UPET was used with PET-OMat-S+D3(BJ) to calculate the volume per atom and formation energy of the 7 crystals that contain aluminium tabulated below. Unlike the other columns, the mean atomic mass comes straight from the composition and involves no calculation of the crystal.

```
crystal	structure	volume per atom (Å³)	mean atomic mass (u)	formation energy (eV/atom)
Al2Ru	Fddd	13.6	51.68	-0.6844
LuScAlN3	Imm2	11.0	48.15	-1.7349
InAlN2	P3m1	13.0	42.45	-0.6799
Al2InBP4	Pm	18.8	37.94	-0.2785
AlAuTe2	I-42d	29.6	119.79	-0.2001
AlAuTeSe	Pmm2	23.8	107.63	-0.2188
AlGa2N3	P6_3mc	11.1	34.74	-0.9242
```

The largest volume per atom in the table belongs to AlAuTe2 (29.6 Å³), and the smallest to LuScAlN3 (11.0 Å³). Sorting the table by formation energy shows that the volume per atom is mostly larger where the formation energy is higher, though not in every case. InAlN2 and Al2Ru go against this tendency. The formation energy of InAlN2 is higher (-0.6799 eV/atom compared with -0.6844 eV/atom), but its volume per atom, at 13.0 Å³, is smaller than the 13.6 Å³ of Al2Ru.